For 9 crystals that contain antimony, net spin moment per atom and mean nearest-neighbour distance were computed at the PBE level with VASP, as listed below.

\begin{tabular}{lrrr}
\hline
crystal & structure & net moment per atom (μB) & mean nearest-neighbour distance (Å) \\
\hline
FeSbO4 & I-4m2 & 0.00 & 2.001 \\
NiSbO3 & R3 & 0.00 & 2.059 \\
NiSb2O4 & P4\_2/mbc & 0.29 & 2.007 \\
MnCoBi3Sb & Pm & 0.45 & 2.630 \\
Ba2GdSbO6 & Fm-3m & 0.70 & 2.247 \\
CoSbO3 & P4mm & 0.80 & 1.946 \\
Cr2SbP & P-6m2 & 1.15 & 2.495 \\
EuMg2Sb2 & P-3m1 & 1.40 & 2.966 \\
SmSbTe & P4/nmm & 1.80 & 3.160 \\
\hline
\end{tabular}

As a rule, the entries with larger net spin moments per atom also show larger mean nearest-neighbour distances. Compare CoSbO3 with NiSbO3: net spin moment per atom 0.80 μB and 0.00 μB, mean nearest-neighbour distance 1.946 Å and 2.059 Å. Here the larger net spin moment per atom comes with the smaller mean nearest-neighbour distance. The mean nearest-neighbour distance ranges from 1.946 Å for CoSbO3 to 3.160 Å for SmSbTe.